Each row is one of 15 point defects in crystals that contain silicon. The columns give the distance to the site's neighbours and change in volume per atom. These are calculated values, obtained with LDA in CP2K 2026.2.

```json
[
  {"crystal": "TiSi2", "crystal structure": "Cmcm", "defect": "25% Sb", "mean distance to neighbours (Å)": 3.031, "change in volume (%)": 14.84},
  {"crystal": "Si11Ge3", "crystal structure": "Cm", "defect": "Bi-doped, cell of 28 atoms", "mean distance to neighbours (Å)": 2.641, "change in volume (%)": 2.03},
  {"crystal": "Si2GeSn", "crystal structure": "Pm", "defect": "Pb-doped, +1.5% biaxial strain in the (010) plane, cell of 32 atoms", "mean distance to neighbours (Å)": 2.630, "change in volume (%)": 0.03},
  {"crystal": "SiGe2Sn", "crystal structure": "I-42d", "defect": "As-doped, cell of 32 atoms", "mean distance to neighbours (Å)": 2.542, "change in volume (%)": 0.51},
  {"crystal": "Zn2Si2As3P", "crystal structure": "C2", "defect": "In-doped, cell of 48 atoms", "mean distance to neighbours (Å)": 2.538, "change in volume (%)": 1.32},
  {"crystal": "SiGe5Sn2", "crystal structure": "P3m1", "defect": "12.5% In", "mean distance to neighbours (Å)": 2.536, "change in volume (%)": -0.04},
  {"crystal": "Si2Ge3Sn", "crystal structure": "P3m1", "defect": "Mg-doped, cell of 48 atoms", "mean distance to neighbours (Å)": 2.518, "change in volume (%)": -0.52},
  {"crystal": "Si7Ge", "crystal structure": "P3m1", "defect": "Sn-doped, cell of 32 atoms", "mean distance to neighbours (Å)": 2.475, "change in volume (%)": 1.51},
  {"crystal": "Si5Sn3", "crystal structure": "P3m1", "defect": "5% P", "mean distance to neighbours (Å)": 2.460, "change in volume (%)": -0.20},
  {"crystal": "Si3Ge5Sn2", "crystal structure": "R3m", "defect": "Ga-doped, cell of 30 atoms", "mean distance to neighbours (Å)": 2.436, "change in volume (%)": 0.19},
  {"crystal": "Si7Sn", "crystal structure": "Amm2", "defect": "Al-doped, cell of 32 atoms", "mean distance to neighbours (Å)": 2.387, "change in volume (%)": -1.04},
  {"crystal": "Si3Ge", "crystal structure": "P-6m2", "defect": "4.17% P", "mean distance to neighbours (Å)": 2.363, "change in volume (%)": -0.34},
  {"crystal": "Co3NiSi8", "crystal structure": "Pm-3m", "defect": "6.25% As", "mean distance to neighbours (Å)": 2.312, "change in volume (%)": 1.12},
  {"crystal": "SiGe", "crystal structure": "wurtzite", "defect": "B-doped, cell of 36 atoms", "mean distance to neighbours (Å)": 2.104, "change in volume (%)": -2.37},
  {"crystal": "Si2Ge2SnC", "crystal structure": "P3m1", "defect": "5.56% B, −2% biaxial strain in the (0001) plane", "mean distance to neighbours (Å)": 1.620, "change in volume (%)": -0.35}
]
```

Among these crystals, the distance to the site's neighbours of TiSi2 with 25% Sb is largest, at 3.031 Å. The distance to the site's neighbours of Si2Ge2SnC with 5.56% B is smallest, at 1.620 Å. As a rule of thumb, a larger distance to the site's neighbours comes with a larger change in volume per atom in this table. Some crystals do not follow it. One exception is Mg-doped Si2Ge3Sn. It has a larger distance to the site's neighbours than Co3NiSi8 with 6.25% As (2.518 Å against 2.312 Å), but its change in volume per atom is smaller (−0.52 % against 1.12 %).